This table holds calculated volume per atom and density for 16 crystals that contain indium. The method is rev-vdW-DF2, the program VASP. The mean atomic mass needs no calculation beyond the formula.

| crystal | structure | mean atomic mass (u) | volume per atom (Å³) | density (g/cm³) |
|---|---|---|---|---|
| InB2AsN2 | P3m1 | 40 | 10.91 | 6.07 |
| InB4As2N3 | Cm | 35 | 13.87 | 4.19 |
| In3B3PN5 | P-6m2 | 40 | 14.42 | 4.59 |
| InTlH2O2 | Amm2 | 59 | 15.61 | 6.26 |
| LiInO | Pma2 | 46 | 15.84 | 4.82 |
| In2PN | P3m1 | 69 | 20.64 | 5.52 |
| GaIn5As6 | P31m | 91 | 28.06 | 5.39 |
| InBi3Se6 | R3m | 122 | 28.13 | 7.18 |
| InCl | Cmcm | 75 | 29.15 | 4.28 |
| In8Se7S | Pm | 94 | 29.46 | 5.30 |
| In2GeTe4 | R3m | 116 | 29.96 | 6.44 |
| InSe | P6_3/mmc | 97 | 30.08 | 5.35 |
| ScInPI | P-6m2 | 79 | 30.90 | 4.27 |
| In4Sb4SeS3 | Cm | 93 | 31.24 | 4.97 |
| In2TeSe | R3m | 109 | 32.99 | 5.49 |
| GaInTe2 | P-6m2 | 110 | 33.49 | 5.45 |

As a rule, where the volume per atom is larger, the mean atomic mass is higher too. Exceptions exist. For In4Sb4SeS3, the volume per atom is 31.24 Å³ and the mean atomic mass 93 u, for InBi3Se6 they are 28.13 Å³ and 122 u, so the volume per atom of In4Sb4SeS3 is larger while its mean atomic mass is lower.

GaInTe2 has the largest volume per atom, 33.49 Å³, and InB2AsN2 the smallest, 10.91 Å³. The 3 crystals that contain boron have a mean volume per atom of 13.07 Å³, the others one of 27.35 Å³.